## Table of mean nearest-neighbour distance and surface energy for films that contain hafnium

MACE-MPA-0 calculations in MACE gave the mean nearest-neighbour distance and surface energy listed here for 10 films that contain hafnium.

```
crystal           crystal structure    film  mean nearest-neighbour distance (Å)  surface energy (J/m²)
HfNb2CN2(10-10)               P-3m1   5.5 Å                                2.066                   2.26
Hf3Ge2(100)                  P4/mbm  10.7 Å                                2.712                   2.02
ZrHfPdPtSi2(010)             Pmc2_1  22.6 Å                                2.569                   1.96
ZrHfSi2(100)                 P2_1/m  15.9 Å                                2.594                   1.90
HfNi2Sb(10-10)             P6_3/mmc  10.8 Å                                2.515                   1.87
HfSO(001)                     P2_13   8.4 Å                                2.158                   1.38
HfO2(100)                  P4_2/mnm  12.1 Å                                2.038                   1.12
HfGeO4(001)                  I4_1/a   5.3 Å                                1.851                   0.86
Hf3TiO8(010)                   Immm  10.0 Å                                1.977                   0.85
HfCdAs2O8(100)                I-4m2   3.4 Å                                1.820                   0.51
```

The highest surface energy was found for HfNb2CN2(10-10), at 2.26 J/m². The lowest surface energy was that of HfCdAs2O8(100), at 0.51 J/m². On the whole, a larger mean nearest-neighbour distance went with a higher surface energy in this table. ZrHfSi2(100) and HfNb2CN2(10-10) did not fit the tendency. ZrHfSi2(100) had the larger mean nearest-neighbour distance, 2.594 Å against 2.066 Å, and still the lower surface energy, 1.90 J/m² against 2.26 J/m².